### Calculated lattice parameter a, maximum zone-centre phonon frequency without LO shift and formation energy of crystals of space group Im-3m

Listed below are the lattice parameter a, maximum zone-centre phonon frequency without LO shift and formation energy of 6 crystals of space group Im-3m. All values were calculated at the r2SCAN level, with the unnamed code used throughout.

| crystal | a (Å) | max. phonon at Γ, no LO shift (cm⁻¹) | formation energy (eV/atom) |
|---|---|---|---|
| TiNi4Ge3 | 5.849 | 267 | -0.201 |
| AlNi4Ge3 | 5.809 | 290 | -0.138 |
| MnNi4Ge3 | 5.804 | 261 | -0.131 |
| GaNi4Ge3 | 5.833 | 220 | -0.062 |
| TaW7 | 6.364 | 227 | -0.055 |
| InNi4Ge3 | 5.968 | 242 | 0.038 |

A higher maximum zone-centre phonon frequency without LO shift is, in most cases, accompanied by a lower formation energy. InNi4Ge3 goes against this: its maximum zone-centre phonon frequency without LO shift is higher than that of GaNi4Ge3 (242 cm⁻¹ against 220 cm⁻¹), yet its formation energy is higher (0.038 eV/atom against -0.062 eV/atom). Descending one group in the series AlNi4Ge3 290 cm⁻¹, GaNi4Ge3 220 cm⁻¹, InNi4Ge3 242 cm⁻¹, with all other elements unchanged, the maximum zone-centre phonon frequency without LO shift is not altered in a consistent direction.